Point defects in crystals that contain titanium: calculated density of states near the Fermi level, distance to the site's neighbours and change in volume per atom

The table below lists the density of states near the Fermi level, distance to the site's neighbours and change in volume per atom of 7 point defects in crystals that contain titanium, all calculated with BEEF-vdW in VASP.

```
crystal   crystal structure                      defect  DOS within 0.4 eV of the Fermi level (states/eV per atom)  mean distance to neighbours (Å)  change in volume (%)
TiNb2Mo3             P4/mmm  Cr-doped, cell of 24 atoms                                                      1.041                             2.72                  -1.5
TiTaAl2              P4/mmm  Zn-doped, cell of 32 atoms                                                      0.641                             2.85                  -0.1
TiAlCu2             Heusler  Ga-doped, cell of 32 atoms                                                      0.509                             2.64                   0.0
TiB2                 P6/mmm                    4.17% Nb                                                      0.164                             2.40                   0.3
Ti                      hcp  Mg-doped, cell of 36 atoms                                                      1.304                             2.93                   0.4
Ti3AlC                Pm-3m  Zr-doped, cell of 40 atoms                                                      0.711                             2.20                   1.2
Ti3In              P6_3/mmc  Zr-doped, cell of 24 atoms                                                      1.311                             3.00                   1.5
```

On the whole, the distance to the site's neighbours is larger in crystals whose density of states near the Fermi level is higher, although not in every case. Compare Zr-doped Ti3AlC with Ga-doped TiAlCu2. Although Zr-doped Ti3AlC has the higher density of states near the Fermi level (0.711 states/eV per atom versus 0.509 states/eV per atom), its distance to the site's neighbours of 2.20 Å is smaller than that of Ga-doped TiAlCu2, which is 2.64 Å. In this set, no crystal exceeds Zr-doped Ti3In in density of states near the Fermi level (1.311 states/eV per atom), and none falls below TiB2 with 4.17% Nb (0.164 states/eV per atom).